# Computed values of ionisation energy and minimum direct gap, sheets that contain chlorine

Here you find 13 sheets that contain chlorine, each with its ionisation energy and minimum direct gap. These numbers come from PBE calculations run in SIESTA 5.4.2.

\begin{tabular}{lrr}
\hline
crystal & ionisation energy (eV) & minimum direct gap (eV) \\
\hline
BTeCl & 5.606 & 2.5 \\
MgZnCl4 & 8.077 & 4.8 \\
MgHgCl4 & 7.743 & 2.9 \\
MgCdCl4 & 8.054 & 4.3 \\
TlTeCl & 6.577 & 1.2 \\
ScTeCl & 6.860 & 2.1 \\
InClO & 7.536 & 2.6 \\
CaMgCl4 & 8.216 & 5.6 \\
GaTeCl & 6.608 & 2.5 \\
SnCl2 & 6.683 & 3.1 \\
ZnCl2 & 7.925 & 4.8 \\
MgCl2 & 8.314 & 6.2 \\
YCl3 & 8.311 & 5.0 \\
\hline
\end{tabular}

The minimum direct gap is largest for MgCl2 (6.2 eV) and smallest for TlTeCl (1.2 eV). In most cases, the crystal with the larger minimum direct gap also has the higher ionisation energy.

SnCl2 and InClO go against this tendency. With a minimum direct gap of 3.1 eV, SnCl2 is above InClO (2.6 eV), while the ionisation energy of SnCl2, 6.683 eV, is lower than that of InClO, 7.536 eV. Averaged over the 4 crystals that contain tellurium, the minimum direct gap is 2.1 eV. For the remaining crystals the mean is 4.4 eV.